### Computed transverse speed of sound and lattice parameter a of crystals of space group Pm-3

The transverse speed of sound and lattice parameter a shown here for 18 crystals of space group Pm-3 were obtained by calculation, with PET-OMat-S as the method and UPET as the program.

```
crystal	transverse speed of sound (km/s)	a (Å)
Nb6SnPb	1.30	5.36
Nb6AlIn	1.54	5.27
Ta6GaPb	1.55	5.29
Nb6BiSb	2.13	5.36
Ta6AlNi	2.38	5.14
Nb6SiPb	2.47	5.26
Zr6AlSn	2.47	5.59
CoAgMo6	2.50	4.97
Mn6FePd	2.66	4.53
Cr6GaPb	2.70	4.74
Nb6AlIr	2.91	5.19
CoNiMo6	3.03	4.88
Nb6CoRh	3.20	5.14
Mn6FeCu	3.23	4.47
Mn6FeNi	3.31	4.43
V6PtSi	3.33	4.75
Cr6InSi	3.48	4.67
Mo6SiGe	3.53	4.93
```

The transverse speed of sound and the lattice parameter a tend to run against each other. Where the transverse speed of sound is higher, the lattice parameter a is mostly smaller. Mo6SiGe does not fit this tendency: its transverse speed of sound is higher than that of Mn6FePd (3.53 km/s against 2.66 km/s), yet its lattice parameter a is larger (4.93 Å against 4.53 Å). Among the crystals, 4 contain lead. Their mean transverse speed of sound is 2.00 km/s, whereas that of the others is 2.84 km/s.